We consider here 8 crystals of space group Cmmm that contain silicon, whose band gap and volume per atom were computed with PBEsol in the unnamed plane-wave code and are listed in the table that follows.

| crystal | band gap (eV) | volume per atom (Å³) |
|---|---|---|
| FeNi3Si8 | 0.00 | 12.8 |
| Ta2SiGe | 0.00 | 15.9 |
| Ti2SiGe | 0.00 | 14.8 |
| ZrTaCo4Si4 | 0.00 | 12.8 |
| TiSiO4 | 1.08 | 9.1 |
| ZrSiO4 | 1.38 | 10.3 |
| HfSiO4 | 1.77 | 10.1 |
| ZrSi3O8 | 2.87 | 9.0 |

Down the group, the band gap increases steadily: TiSiO4 1.08 eV, ZrSiO4 1.38 eV, HfSiO4 1.77 eV. The volume per atom and the band gap broadly move in opposite directions: where the one is larger, the other is usually smaller. Compare ZrSiO4 with TiSiO4: the volume per atom is larger for ZrSiO4 (10.3 Å³, against 9.1 Å³), whereas the band gap is larger (1.38 eV, against 1.08 eV).

One should expect band gaps from PBEsol to come out somewhat smaller than measured ones.